Work function and density of states near the Fermi level calculated for films with (110) faces

All values of work function and density of states near the Fermi level in this table come from WC calculations performed with GPAW on 9 films with (110) faces. The geometries used here come from an earlier relaxation with PBEsol.

```
crystal       crystal structure                    film  work function (eV)  DOS within 0.2 eV of the Fermi level (states/eV per atom)
W(110)                      bcc                  11.2 Å                4.84                                                       0.70
ScAl(110)             CsCl type                  16.6 Å                3.75                                                       0.56
TiTaRu2(110)                  –  9 Å, Ta at the surface                4.76                                                       0.58
AlGaAu(110)        half-Heusler                   8.5 Å                4.67                                                       0.43
AlGaRu2(110)             P4/mmm                   6.3 Å                4.76                                                       1.00
Al2NiCu(110)             P4/mmm                  10.2 Å                4.73                                                       0.35
Zn2AgAu(110)            Heusler                   6.6 Å                4.72                                                       0.36
CdSnSe2(110)             P4/mmm                  11.6 Å                4.29                                                       0.19
MnZn(110)             CsCl type                   6.2 Å                4.74                                                       0.87
```

Moving to entries with a larger work function, one usually finds that the density of states near the Fermi level is higher as well. One deviation concerns Al2NiCu(110) and ScAl(110), where the work function is larger for Al2NiCu(110) (4.73 eV, compared with 3.75 eV for ScAl(110)) but the density of states near the Fermi level of Al2NiCu(110) (0.35 states/eV per atom) is lower than that of ScAl(110) (0.56 states/eV per atom). With 1.00 states/eV per atom, AlGaRu2(110) shows the highest density of states near the Fermi level in the table, while the lowest density of states near the Fermi level, 0.19 states/eV per atom, belongs to CdSnSe2(110).